Calculations with PBE in PySCF gave Fermi velocity, maximum atomic spin moment and density of states near the Fermi level for 10 crystals of three elements. The results are listed below. The crystal structures were relaxed beforehand with PBEsol, a different method. The column for mean atomic mass is not a result of the calculations. It is taken from the formula.

```
crystal	structure	mean atomic mass (u)	mean Fermi velocity (×10⁵ m/s)	max. spin moment of an atom (μB)	DOS within 0.2 eV of the Fermi level (states/eV per atom)
TbZn2Ga	Heusler	90	2.623	6.551	1.181
TbGaAg2	Heusler	111	7.072	6.085	0.327
TaFe2W	Heusler	119	3.104	1.535	0.831
TmInAu2	Heusler	169	1.205	1.334	3.402
CoNiSi	half-Heusler	49	2.017	1.297	1.468
FeCoPd2	Heusler	82	2.582	3.254	1.259
TmInAg2	Heusler	125	1.012	1.356	3.302
DyPtBi	half-Heusler	189	0.337	5.052	2.427
FePd2Pt	Heusler	116	3.096	3.424	0.787
TiTaFe2	Heusler	85	3.677	0.797	0.722
```

TbZn2Ga has the largest maximum atomic spin moment in the table, 6.551 μB. The smallest maximum atomic spin moment belongs to TiTaFe2, with 0.797 μB. Here the maximum atomic spin moment says little about the density of states near the Fermi level. No clear trend is seen.